Here we have calculated the minimum direct gaps for 10 crystals that contain tantalum, using WC as the method and GPAW as the program, and collected the results in a table. It is important to know that the atomic positions and cell shapes came from an earlier relaxation with PBE. The mean atomic mass in the table is not a result of the calculations. It follows directly from the chemical formula.

```json
[
  {"crystal": "LaTa2AlSe8 (C2)", "mean atomic mass (u)": 96.63, "minimum direct gap (eV)": 0.465},
  {"crystal": "TaPb2BiO6 (Fm-3m)", "mean atomic mass (u)": 90.03, "minimum direct gap (eV)": 0.933},
  {"crystal": "TaBiO4 (P-4m2)", "mean atomic mass (u)": 75.65, "minimum direct gap (eV)": 1.289},
  {"crystal": "TaSn2BiO6 (Fm-3m)", "mean atomic mass (u)": 72.33, "minimum direct gap (eV)": 0.688},
  {"crystal": "LuTaO4 (P2_1)", "mean atomic mass (u)": 69.99, "minimum direct gap (eV)": 3.262},
  {"crystal": "Ta2O5 (Pmm2)", "mean atomic mass (u)": 63.13, "minimum direct gap (eV)": 2.592},
  {"crystal": "CsLiTa2O6 (Amm2)", "mean atomic mass (u)": 59.77, "minimum direct gap (eV)": 3.129},
  {"crystal": "KTaAlBiO6 (P4mm)", "mean atomic mass (u)": 55.20, "minimum direct gap (eV)": 2.816},
  {"crystal": "TaAlO4 (C2/m)", "mean atomic mass (u)": 45.32, "minimum direct gap (eV)": 4.383},
  {"crystal": "NaLiTaNbO6 (C2)", "mean atomic mass (u)": 39.98, "minimum direct gap (eV)": 3.902}
]
```

There is a clear inverse trend between the minimum direct gap and the mean atomic mass. On the whole, the crystals with a larger minimum direct gap show a lower mean atomic mass. We should not expect the rule to hold for every pair. For LuTaO4 and KTaAlBiO6, the minimum direct gap values are 3.262 eV and 2.816 eV, so LuTaO4 has the larger one, but the mean atomic mass values are 69.99 u and 55.20 u, and the mean atomic mass of LuTaO4 is higher.